Listed here are the elastic constant C33 and longitudinal speed of sound of 11 crystals of four elements, each value calculated with PET-OMat-S in UPET 0.3.1.

```json
[
  {"crystal": "Nb4WCN4 (R3m)", "C33 (GPa)": 388.21, "longitudinal speed of sound (km/s)": 6.7},
  {"crystal": "V2CoNi2Si4 (P3m1)", "C33 (GPa)": 202.02, "longitudinal speed of sound (km/s)": 6.4},
  {"crystal": "MnAlSbS (R3m)", "C33 (GPa)": 81.82, "longitudinal speed of sound (km/s)": 4.5},
  {"crystal": "MgCd2Te2Se (P3m1)", "C33 (GPa)": 62.40, "longitudinal speed of sound (km/s)": 3.4},
  {"crystal": "Sc4AlGa3N8 (P3m1)", "C33 (GPa)": 227.68, "longitudinal speed of sound (km/s)": 7.5},
  {"crystal": "FeCo3Si3Ge (R3)", "C33 (GPa)": 334.85, "longitudinal speed of sound (km/s)": 6.8},
  {"crystal": "V3Al2WC2 (P3m1)", "C33 (GPa)": 305.28, "longitudinal speed of sound (km/s)": 6.9},
  {"crystal": "Hf2FeAgO6 (R3)", "C33 (GPa)": 204.55, "longitudinal speed of sound (km/s)": 5.3},
  {"crystal": "CoAg2SiTe4 (I-4)", "C33 (GPa)": 55.77, "longitudinal speed of sound (km/s)": 3.3},
  {"crystal": "MgCd3SeS3 (P3m1)", "C33 (GPa)": 81.57, "longitudinal speed of sound (km/s)": 4.2},
  {"crystal": "Sr2VSbO6 (P4/mmm)", "C33 (GPa)": 304.58, "longitudinal speed of sound (km/s)": 6.8}
]
```

I find that a higher elastic constant C33 usually goes with a higher longitudinal speed of sound here. One deviation concerns Nb4WCN4 and Sc4AlGa3N8: with 388.21 GPa against 227.68 GPa, Nb4WCN4 has the higher elastic constant C33, yet its longitudinal speed of sound, 6.7 km/s, is lower than the 7.5 km/s of Sc4AlGa3N8. Of the crystals listed, Sc4AlGa3N8 has the highest longitudinal speed of sound (7.5 km/s) and CoAg2SiTe4 the lowest longitudinal speed of sound (3.3 km/s). I split the table into the 3 crystals that contain vanadium and the others. The mean longitudinal speed of sound is 6.7 km/s for the first group and 5.2 km/s for the second.